**Films with (001) faces compared by surface energy and mean nearest-neighbour distance**

Below are 13 films with (001) faces with their surface energy and mean nearest-neighbour distance, as calculated using GPAW 26.7.0 with r2SCAN.

```
crystal       crystal structure    film  surface energy (J/m²)  mean nearest-neighbour distance (Å)
NaBF4(001)                 Cmcm  10.3 Å                  0.170                                1.548
MgC2(001)                I4/mmm  16.9 Å                  1.070                                1.567
YC2(001)                 I4/mmm  12.3 Å                  1.129                                1.658
ZrN(001)              rock salt   9.1 Å                  1.618                                2.198
AlAs(001)                  Pa-3  10.4 Å                  0.633                                2.401
PdPtAs4(001)             P2_1/c  12.0 Å                  1.049                                2.435
RuAs(001)                  Pnma  12.7 Å                  1.543                                2.448
Cu(001)                     fcc   5.5 Å                  1.708                                2.509
Ge(001)                   Pm-3m  10.8 Å                  0.432                                2.577
Pt(001)                     fcc   3.9 Å                  2.062                                2.727
Au(001)                     fcc   6.2 Å                  1.065                                2.908
Zr(001)                     fcc   8.9 Å                  1.505                                3.086
CsI3(001)                  Pnma   5.0 Å                  0.088                                3.161
```

No clear relation between mean nearest-neighbour distance and surface energy shows up in this table. The highest surface energy in the table belongs to Pt(001) (2.062 J/m²), the lowest to CsI3(001) (0.088 J/m²).